# Computed maximum instantaneous d-shell moment, Sommerfeld coefficient and quasiparticle mass enhancement of selected crystals that contain gallium

Below are the maximum instantaneous d-shell moment, Sommerfeld coefficient and quasiparticle mass enhancement of 8 crystals that contain gallium. They were calculated, not measured. The method was PBEsol+DMFT, and the program was w2dynamics. The calculations used structures relaxed earlier with r2SCAN. The DMFT results are for the paramagnetic state at 600 K.

```
crystal              max. instantaneous moment of a d shell (μB)  Sommerfeld coefficient γ (mJ/(K²·mol of atoms))  mass enhancement
V3GaCo4 (I4/mmm)                                           1.938                                            10.23             2.040
Cr4AlGa (P4/nmm)                                           1.967                                             3.10             1.343
VGaNi2 (Heusler)                                           1.926                                             2.52             1.447
GaCu2AgSe4 (I-42m)                                         0.268                                             2.08             1.000
Sc3Al3Ga2Ru (P-62m)                                        1.421                                             1.15             1.029
Nb2GaC (R3m)                                               1.693                                             1.11             1.077
TiGa3N4 (Pm-3m)                                            1.385                                             0.99             1.456
Li4AlGaRh2 (P-4m2)                                         1.066                                             0.79             1.048
```

Crystals with a larger Sommerfeld coefficient mostly have a larger maximum instantaneous d-shell moment as well. An exception appears with GaCu2AgSe4 and Nb2GaC. With 2.08 mJ/(K²·mol of atoms), GaCu2AgSe4 has the larger Sommerfeld coefficient, while Nb2GaC has 1.11 mJ/(K²·mol of atoms). The maximum instantaneous d-shell moment of GaCu2AgSe4, 0.268 μB, is smaller than the 1.693 μB of Nb2GaC. V3GaCo4 has the largest Sommerfeld coefficient of the table, 10.23 mJ/(K²·mol of atoms). Li4AlGaRh2 has the smallest, 0.79 mJ/(K²·mol of atoms).